Using UPET, PET-OMAD-S calculations were carried out for 12 crystals of 5 elements. The table holds their calculated elastic constant C44, density and elastic constant C11. The mean atomic mass in the table was not a calculated result but followed from the formula.

\begin{tabular}{lrrrr}
\hline
crystal & C44 (GPa) & density (g/cm³) & mean atomic mass (u) & C11 (GPa) \\
\hline
TiNbAl4CuRu (P-4m2) & 35.3 & 5.81 & 52 & 165.37 \\
BaSrWMoO8 (I-4) & 28.2 & 5.67 & 53 & 103.57 \\
Mg2Zn3CdSe5S (P3m1) & 13.7 & 4.53 & 65 & 79.09 \\
Mg2CdPI2Cl (P4/mmm) & 26.8 & 4.43 & 69 & 99.84 \\
ZnBe2Cd3Se5S (P3m1) & 19.4 & 5.17 & 71 & 83.09 \\
Mg2ZnCd3Se5S (P3m1) & 11.9 & 4.69 & 73 & 67.79 \\
Zn8Hg2Te4SeS5 (R3m) & 19.9 & 5.82 & 84 & 85.04 \\
ZnCd2HgSe2S2 (R3m) & 15.3 & 5.90 & 89 & 85.19 \\
Zn2CdHg3Se3S3 (P31m) & 15.3 & 6.61 & 98 & 83.04 \\
ZnBeCd4Te4Se2 (P3m1) & 14.6 & 5.66 & 99 & 58.94 \\
MgZnCd4Te4Se2 (P3m1) & 13.0 & 5.43 & 101 & 66.84 \\
Ga2In2Bi2SbAs (R3m) & 16.7 & 6.48 & 123 & 67.41 \\
\hline
\end{tabular}

- A higher elastic constant C11 tended to go with a higher elastic constant C44.
- Mg2ZnCd3Se5S (elastic constant C11 67.79 GPa, elastic constant C44 11.9 GPa) and ZnBeCd4Te4Se2 (elastic constant C11 58.94 GPa, elastic constant C44 14.6 GPa) did not fit: the crystal with the higher elastic constant C11 had the lower elastic constant C44.
- TiNbAl4CuRu had the highest elastic constant C11, at 165.37 GPa, and ZnBeCd4Te4Se2 the lowest, at 58.94 GPa.